### Gap between filled and empty levels, change in volume per atom and maximum atomic spin moment in a set of vanadium-doped crystals that contain oxygen

For this report, the gap between filled and empty levels, change in volume per atom and maximum atomic spin moment of 11 vanadium-doped crystals that contain oxygen were calculated with PBEsol using the unnamed plane-wave code, and the results are collected in the following table.

| crystal | crystal structure | defect | gap between filled and empty levels (eV) | change in volume (%) | max. spin moment of an atom (μB) |
|---|---|---|---|---|---|
| Ba2ZrTiO6 | Pmm2 | V-doped, cell of 40 atoms | 0.2 | -0.4 | 0.659 |
| TiSnO4 | Cmmm | V-doped, cell of 24 atoms | 0.2 | -0.7 | 0.750 |
| Ge2SnO6 | C2/c | V-doped, cell of 36 atoms | 0.2 | -1.0 | 0.692 |
| TiO2 | Imma | V-doped, +3% biaxial strain in the (100) plane, cell of 30 atoms | 0.0 | -0.5 | 0.673 |
| SrTiGeO5 | P2_1/c | V-doped, cell of 32 atoms | 0.0 | 0.5 | 0.417 |
| K3NaSe2O8 | P-3m1 | V-doped, cell of 42 atoms | 0.0 | 0.6 | 0.333 |
| SrHfTiPbO6 | I-4 | V-doped, cell of 40 atoms | 0.0 | -0.6 | 0.691 |
| Ba2SnO4 | I4/mmm | V-doped, cell of 35 atoms | 0.4 | -1.8 | 0.799 |
| PbTiO3 | P4mm | V-doped, cell of 40 atoms | 0.4 | 0.3 | 0.630 |
| Ti4Bi2O11 | C2/m | V-doped, cell of 34 atoms | 0.3 | -0.9 | 0.589 |
| MgTi2O5 | Cmcm | V-doped, cell of 48 atoms | 0.5 | -0.3 | 0.676 |

There is a tendency in the table for a larger change in volume per atom to go together with a smaller maximum atomic spin moment, even if not every crystal fits it. An example that breaks the trend is V-doped MgTi2O5, whose change in volume per atom of -0.3 % is larger than the -0.9 % of V-doped Ti4Bi2O11, but whose maximum atomic spin moment of 0.676 μB is larger than the 0.589 μB of V-doped Ti4Bi2O11. A mean change in volume per atom of -1.2 % is found for the 3 crystals that contain tin, against -0.2 % for all the others. Of all the crystals in the table, V-doped K3NaSe2O8 has the largest change in volume per atom at 0.6 %, while V-doped Ba2SnO4 has the smallest change in volume per atom at -1.8 %.